### Calculated shear modulus, elastic constant C44, density and formation energy of crystals that contain selenium

For 15 crystals that contain selenium, the shear modulus, elastic constant C44, density and formation energy were computed with PBE+D3(BJ), using the unnamed plane-wave code. The results are given in the table.

```
crystal,structure,shear modulus (GPa),C44 (GPa),density (g/cm³),formation energy (eV/atom)
Sc2SeS2,P-3m1,4.91,0.7,2.861,-1.5323
Zr2Se3S,P-3m1,16.56,5.5,5.303,-1.2714
Sn2TeSeS2,P3m1,14.92,9.4,5.559,-0.3427
GaSe,R3m,19.46,10.3,5.051,-0.5616
ReSeS,R3m,27.46,10.3,9.220,-0.2648
Hf3SnSe8,P-3m1,19.68,10.7,7.164,-1.0463
Ge2SeS3,P3m1,22.51,11.0,4.413,-0.2960
Hf3Se2S4,P-3m1,26.78,12.4,6.737,-1.5663
ZrSeS,P-3m1,26.31,13.5,4.859,-1.5066
Nb2W2Se7S,P3m1,33.09,13.7,7.811,-0.7342
ZrHf2Se5S,P3m1,26.93,13.8,6.758,-1.3886
Zr3HfSe8,P-3m1,26.99,14.9,6.161,-1.3391
HfTaSeS3,P3m1,32.79,17.0,7.176,-1.3151
W2TeSe3,P-3m1,44.09,24.3,9.700,-0.4156
VSeS,P3m1,38.87,24.4,5.157,-0.8403
```

Of all the crystals listed, VSeS has the highest elastic constant C44, at 24.4 GPa. The lowest value belongs to Sc2SeS2, at 0.7 GPa. Crystals with a higher elastic constant C44 mostly have a higher shear modulus as well, though this is a tendency and not a strict rule. ZrSeS and ReSeS go against this trend. ZrSeS has the higher elastic constant C44 of the two (13.5 GPa against 10.3 GPa), yet its shear modulus (26.31 GPa) is lower than that of ReSeS (27.46 GPa). Calculations of this kind do not tell us whether all of these crystals can actually be made, and some of them exist only on paper.